### Films with (010) faces: computed minimum direct gap, surface energy and electron affinity

For 12 films with (010) faces, the minimum direct gap, surface energy and electron affinity given here come from PBEsol calculations run in GPAW.

\begin{tabular}{lrrrrr}
\hline
crystal & crystal structure & film & minimum direct gap (eV) & surface energy (J/m²) & electron affinity (eV) \\
\hline
Au2S3(010) & Fdd2 & 10.6 Å & 0.3 & 0.496 & 4.9 \\
AlIn2N3(010) & Imm2 & 5.1 Å & 0.6 & 1.744 & 4.5 \\
Ge2TeS(010) & Cm & 11.9 Å & 0.8 & 0.325 & 4.1 \\
Pb2TeS(010) & C2/m & 17.6 Å & 0.8 & 0.404 & 3.7 \\
InTe(010) & C2/m & 4.5 Å & 1.0 & 0.149 & 4.4 \\
AlInP2(010) & Pmc2\_1 & 6.9 Å & 1.9 & 0.667 & 3.9 \\
TaVCdO6(010) & Cm & 5.5 Å & 2.0 & 0.823 & 5.3 \\
BaSr4O5(010) & Immm & 7.8 Å & 2.4 & 0.515 & 1.2 \\
HfTiO4(010) & Pc & 14.2 Å & 2.7 & 1.069 & 4.8 \\
LiC(010) & Immm & 12.1 Å & 2.7 & 0.935 & 3.6 \\
LiGaS2(010) & Pna2\_1 & 15.8 Å & 2.9 & 0.535 & 3.5 \\
ZrTiO4(010) & P2\_1/m & 3.8 Å & 4.1 & 0.462 & 3.5 \\
\hline
\end{tabular}

Sorting by electron affinity does not bring the surface energies into any clear order.